Crystals of space group F-43m: minimum direct gap and formation energy

The table lists minimum direct gap and formation energy for 8 crystals of space group F-43m, calculated with r2SCAN in GPAW. Mean atomic mass is fixed by the formula and is not a calculated quantity.

| crystal | mean atomic mass (u) | minimum direct gap (eV) | formation energy (eV/atom) |
|---|---|---|---|
| CsRbNaYCl6 | 54 | 5.65 | -2.46 |
| RbKNaInCl6 | 48 | 3.83 | -1.91 |
| RbKLiInCl6 | 46 | 3.60 | -1.91 |
| MgAl2N2F2 | 21 | 1.64 | -1.90 |
| RbKInAgCl6 | 56 | 1.52 | -1.62 |
| LaAgPbTeO6 | 68 | 0.86 | -1.56 |
| LiScRhSb | 69 | 1.29 | -0.94 |
| ReTeS | 115 | 0.76 | -0.48 |

Minimum direct gap: maximum 5.65 eV (CsRbNaYCl6), minimum 0.76 eV (ReTeS). As a tendency, formation energy is lower in crystals whose minimum direct gap is larger. LiScRhSb and LaAgPbTeO6 depart from this. The minimum direct gap of LiScRhSb is larger (1.29 eV against 0.86 eV), but its formation energy is higher (-0.94 eV/atom against -1.56 eV/atom). The 4 crystals that contain chlorine have a mean minimum direct gap of 3.65 eV, the others one of 1.14 eV.